The lattice parameter b, density and mean nearest-neighbour distance given below for 8 crystals of space group Cmme that contain copper were obtained from r2SCAN calculations performed with the unnamed code. Unlike the other columns, the mean atomic mass is obtained from the formula alone and not from the calculations.

| crystal | b (Å) | density (g/cm³) | mean atomic mass (u) | mean nearest-neighbour distance (Å) |
|---|---|---|---|---|
| Al2CoCu | 7.8299 | 6.03 | 44.11 | 2.480 |
| Al4CuAg | 8.5407 | 4.85 | 46.56 | 2.567 |
| Al2CuRu | 8.1351 | 6.88 | 54.64 | 2.539 |
| InCu3O2 | 6.3759 | 6.18 | 56.24 | 1.910 |
| Al4CuAu | 8.5169 | 6.39 | 61.41 | 2.573 |
| CuAgO | 7.5660 | 6.88 | 62.47 | 1.916 |
| InCuO | 8.2752 | 6.05 | 64.79 | 1.994 |
| Al2CuIr | 8.0551 | 9.68 | 77.43 | 2.542 |

Crystals with a larger lattice parameter b generally also have a larger mean nearest-neighbour distance, although the trend is not without exceptions. The trend does not hold for InCuO and Al2CuIr. The lattice parameter b is larger for InCuO (8.2752 Å) than for Al2CuIr (8.0551 Å), but the mean nearest-neighbour distance of InCuO, 1.994 Å, is smaller than the 2.542 Å of Al2CuIr.